Below are calculated Poisson's ratio, formation energy and maximum zone-centre phonon frequency without LO shift for 9 crystals that contain tungsten. The values come from PBEsol calculations run in VASP.

```
crystal  structure  Poisson's ratio  formation energy (eV/atom)  max. phonon at Γ, no LO shift (cm⁻¹)
Re2W3         R-3m           0.3042                        0.08                                   184
Nb3W        P4/mmm           0.4096                       -0.03                                   241
W5Mo3          R32           0.3153                        0.09                                   282
W2SiGe       P-6m2           0.2791                        0.00                                   438
VWN            R3m           0.3589                       -0.61                                   644
WB        I4_1/amd           0.2503                       -0.42                                   648
VWC2          Pmm2           0.2550                       -0.16                                   650
TiWO4       Pmn2_1           0.2972                       -2.53                                   735
WN2       P6_3/mmc           0.2402                       -0.51                                  1138
```

A higher maximum zone-centre phonon frequency without LO shift mostly goes with a lower Poisson's ratio. The trend does not hold for VWN compared with Re2W3. With a maximum zone-centre phonon frequency without LO shift of 644 cm⁻¹ against 184 cm⁻¹, VWN still has the higher Poisson's ratio, 0.3589 against 0.3042. With almost equal maximum zone-centre phonon frequencies without LO shift, 644 cm⁻¹ and 648 cm⁻¹, VWN and WB still differ clearly in Poisson's ratio: 0.3589 against 0.2503.